## Bulk modulus, shear modulus and density in crystals that contain tantalum

Listed are 8 crystals that contain tantalum with their bulk modulus, shear modulus and density, as calculated with PET-MAD-S 1.6 in UPET 0.3.1.

\begin{tabular}{lrrr}
\hline
crystal & bulk modulus (GPa) & shear modulus (GPa) & density (g/cm³) \\
\hline
TaW (CsCl type) & 187 & 57.65 & 17.97 \\
TaNbW6Si6Ge2 (Fmm2) & 194 & 54.69 & 11.68 \\
TiTaNbN3 (Pmm2) & 271 & 226.54 & 9.63 \\
Ta2NbW3C5 (P1) & 302 & 144.98 & 14.20 \\
TaNbSi4 (P2) & 162 & 140.40 & 7.44 \\
TaNb (P4/nmm) & 119 & 22.94 & 12.49 \\
ZrTa2Au (Ama2) & 146 & 53.46 & 14.46 \\
TaMo3C4 (Pm-3m) & 298 & 92.00 & 10.14 \\
\hline
\end{tabular}

Of the crystals listed, TiTaNbN3 has the highest shear modulus (226.54 GPa) and TaNb the lowest shear modulus (22.94 GPa). The shear modulus broadly follows the bulk modulus: crystals whose bulk modulus is higher mostly have a higher shear modulus. TaNbW6Si6Ge2 departs from this: its bulk modulus is higher than that of TaNbSi4 (194 GPa against 162 GPa), yet its shear modulus is lower (54.69 GPa against 140.40 GPa).